The following table gives calculated values of electron affinity, band gap and ionisation energy for 18 films with (11-20) faces. All values were obtained with HSE06@PBE in GPAW. The geometries were not optimised in this step, having previously been relaxed with PBEsol.

\begin{tabular}{lrrrrr}
\hline
crystal & crystal structure & film & electron affinity (eV) & band gap (eV) & ionisation energy (eV) \\
\hline
HfSiC2(11-20) & R3m & 8.2 Å & 2.71 & 1.5 & 4.2 \\
Ca2SbCl(11-20) & P3m1 & 4.6 Å & 2.46 & 2.0 & 4.5 \\
SnPbSeS(11-20) & R3m & 8.4 Å & 3.34 & 1.4 & 4.7 \\
Al2CS(11-20) & P3m1 & 5.2 Å & 3.41 & 1.6 & 5.0 \\
Si(11-20) & P6\_3/mmc & 9.6 Å, H-capped & 3.17 & 1.9 & 5.1 \\
GaAs(11-20) & wurtzite & 12.0 Å & 3.65 & 1.7 & 5.4 \\
GaAlAs2(11-20) & P3m1 & 12.0 Å & 3.80 & 1.8 & 5.6 \\
GaIn2P3(11-20) & P3m1 & 10.1 Å & 3.97 & 1.7 & 5.7 \\
AlInP2(11-20) & P3m1 & 18.0 Å & 3.67 & 2.0 & 5.7 \\
In2AsP(11-20) & P3m1 & 6.3 Å & 4.02 & 1.7 & 5.7 \\
MgSiN2(11-20) & R3m & 7.7 Å & 2.88 & 2.8 & 5.7 \\
Cd2PI(11-20) & P3m1 & 8.7 Å & 3.62 & 2.1 & 5.7 \\
Al2InP3(11-20) & P3m1 & 5.9 Å & 4.75 & 1.3 & 6.0 \\
ZnCdSe2(11-20) & R3m & 6.2 Å & 3.70 & 2.5 & 6.2 \\
Cs2BrCl(11-20) & R-3m & 5.0 Å & 1.13 & 5.3 & 6.4 \\
MgCdSeS(11-20) & P3m1 & 6.3 Å & 3.44 & 3.3 & 6.8 \\
LiNbO3(11-20) & R-3 & 5.2 Å & 2.64 & 5.7 & 8.3 \\
Cs2SnF6(11-20) & P-3m1 & 9.4 Å & 2.35 & 7.5 & 9.9 \\
\hline
\end{tabular}

At the extremes of the table are Cs2SnF6(11-20), whose band gap of 7.5 eV is the largest band gap listed, and Al2InP3(11-20), whose band gap of 1.3 eV is the smallest band gap. Crystals with a higher ionisation energy tend, on the whole, to have a larger band gap as well. Al2InP3(11-20) departs from this trend. Its ionisation energy is higher than that of Ca2SbCl(11-20) (6.0 eV against 4.5 eV), yet its band gap is smaller (1.3 eV against 2.0 eV).